# Table of surface energy and mean nearest-neighbour distance for films that contain titanium

The table lists 9 films that contain titanium. For each, it gives the surface energy and mean nearest-neighbour distance. All values were calculated with MACE-MPA-0 in MACE.

```
crystal            crystal structure    film  surface energy (J/m²)  mean nearest-neighbour distance (Å)
ZrTiC2(010)                     Pmmn   4.5 Å                   2.03                               2.1233
TiNbN2(11-20)                  P-6m2   8.8 Å                   2.35                               2.0872
Ti2V2CN(100)                    C2/m   6.8 Å                   2.43                               1.9999
SrTiO3(100)                   I4/mcm   8.3 Å                   0.96                               2.0187
TiAl2Ni(100)                  I4/mmm   6.5 Å                   1.35                               2.5638
HfTiNbN3(110)                   I4mm   8.7 Å                   1.20                               2.1180
La2MgTiO6(010)                P2_1/c  11.1 Å                   1.00                               2.0461
TiSi(100)                       Cmmm   5.4 Å                   1.71                               2.6606
SrTiNi2Sb2(11-20)                R3m   8.6 Å                   1.04                               2.5211
```

Compare the surface energy with the mean nearest-neighbour distance. No clear pattern appears. Among these crystals, Ti2V2CN(100) has the highest surface energy. SrTiO3(100) has the lowest one. Split the table into two groups. The 3 crystals that contain nitrogen have a mean surface energy of 1.99 J/m². The rest average 1.35 J/m².